Calculated maximum shift of a host atom, defect formation energy and gap between filled and empty levels of cadmium interstitials

The table lists the maximum shift of a host atom, defect formation energy and gap between filled and empty levels of 8 cadmium interstitials, calculated with PBEsol in VASP 6.6.1.

| crystal | crystal structure | defect | max. shift of a host atom (Å) | defect formation energy (eV) | gap between filled and empty levels (eV) |
|---|---|---|---|---|---|
| Cd2AsP3 | C2 | Cd interstitial, cell of 25 atoms | 0.275 | 1.26 | 0.000 |
| Zn3Cd2S5 | R3m | Cd interstitial, cell of 31 atoms | 0.182 | 2.86 | 0.536 |
| CdO | wurtzite | Cd interstitial, cell of 37 atoms | 0.361 | 1.25 | 0.000 |
| CdTe | zinc blende | Cd interstitial, cell of 33 atoms | 0.088 | 2.50 | 0.137 |
| Cd2SeS | P3m1 | Cd interstitial, cell of 37 atoms | 0.160 | 1.78 | 0.023 |
| ZnCd3Te4 | P-43m | Cd interstitial, cell of 33 atoms | 0.212 | 1.67 | 0.465 |
| Zn2Cd2SeS3 | P3m1 | Cd interstitial, cell of 33 atoms | 0.480 | 2.21 | 0.000 |
| ZnCdGe2O6 | R3 | Cd interstitial, cell of 41 atoms | 0.430 | 4.18 | 0.594 |

On the whole, the defect formation energy rises with the gap between filled and empty levels, though not in every case. The tendency does not hold for the Cd interstitial in ZnCd3Te4 and the Cd interstitial in Zn2Cd2SeS3: the gap between filled and empty levels of the Cd interstitial in ZnCd3Te4 is larger (0.465 eV against 0.000 eV), but its defect formation energy, 1.67 eV, is lower than that of the Cd interstitial in Zn2Cd2SeS3, 2.21 eV. Of the crystals listed, the Cd interstitial in ZnCdGe2O6 has the highest defect formation energy, at 4.18 eV, and the Cd interstitial in CdO the lowest defect formation energy, at 1.25 eV. The 4 crystals that contain zinc have a mean defect formation energy of 2.73 eV, the others one of 1.70 eV.

Defect energies are given for neutral defects, with atoms exchanged with the pure elements.